Listed below are the densities of states near the Fermi level of 11 crystals of space group Cmmm, as calculated with PBEsol in Elk. The geometries come from an earlier relaxation with LDA. No calculation is needed for the mean atomic mass, which follows from the formula alone.

```
crystal	mean atomic mass (u)	DOS within 0.2 eV of the Fermi level (states/eV per atom)
Ag3Au	130.15	0.276
NbW5	168.68	0.387
HfSi	103.29	0.390
TaSi	104.52	0.404
ZrSi	59.65	0.462
NbSi	60.50	0.510
NbMo5	95.44	0.523
TiSi	37.98	0.548
NbRe5	170.66	0.915
TiMo	71.91	1.063
Ta5Nb	166.28	1.303
```

At the top end of the density of states near the Fermi level range stands Ta5Nb with 1.303 states/eV per atom. The bottom end is Ag3Au with 0.276 states/eV per atom. Sorting the entries by mean atomic mass does not put them in any recognisable order of density of states near the Fermi level. A single element is replaced by the next heavier one from the same group in this series, and the density of states near the Fermi level drops each time: TiSi 0.548 states/eV per atom, ZrSi 0.462 states/eV per atom, HfSi 0.390 states/eV per atom. Of the entries, 5 contain silicon. Their mean density of states near the Fermi level is 0.463 states/eV per atom, while the remaining crystals average 0.744 states/eV per atom.